Here we compare 13 films that contain selenium. For each one the table gives the band gap, electron affinity and ionisation energy. The values come from LDA calculations in CP2K. The geometries are those relaxed with PBE, not with the method used for the values.

| crystal | crystal structure | film | band gap (eV) | electron affinity (eV) | ionisation energy (eV) |
|---|---|---|---|---|---|
| BiSb3Te4Se2(010) | Cm | 6.3 Å | 0.6 | 4.5 | 5.08 |
| KSbSe2(001) | P2/c | 12.5 Å | 1.0 | 4.1 | 5.10 |
| GaCuSeS(010) | Cc | 7.8 Å | 1.1 | 4.3 | 5.39 |
| Cd5Te3Se2(010) | Cm | 9.1 Å | 1.3 | 4.3 | 5.62 |
| ZnCd3Se2S2(010) | Cm | 10.4 Å | 1.3 | 4.6 | 5.89 |
| Cd3TeSe2(11-20) | P3m1 | 6.7 Å | 1.4 | 4.3 | 5.68 |
| CdPbTeSe(11-20) | R3m | 8.7 Å | 1.5 | 3.8 | 5.30 |
| ZnCdSeS(11-20) | P3m1 | 8.2 Å | 1.7 | 4.3 | 5.99 |
| Zn4TeSeS2(010) | Cm | 8.1 Å | 1.9 | 3.9 | 5.80 |
| Zn3Cd2TeSe4(100) | Imm2 | 4.2 Å | 2.0 | 3.8 | 5.72 |
| Cd3TeSeS(010) | Cm | 4.4 Å | 2.0 | 3.9 | 5.91 |
| Zn5Te2Se2S(11-20) | R3m | 4.1 Å | 2.5 | 3.4 | 5.83 |
| PbSeO3(001) | P2_1/m | 6.4 Å | 3.6 | 2.6 | 6.15 |

The band gap and the electron affinity tend to move in opposite directions. A larger band gap usually goes with a smaller electron affinity. KSbSe2(001) has a band gap of 1.0 eV and an electron affinity of 4.1 eV. Cd5Te3Se2(010) has a larger band gap, 1.3 eV. Its electron affinity, 4.3 eV, is nonetheless larger. This pair goes against the trend.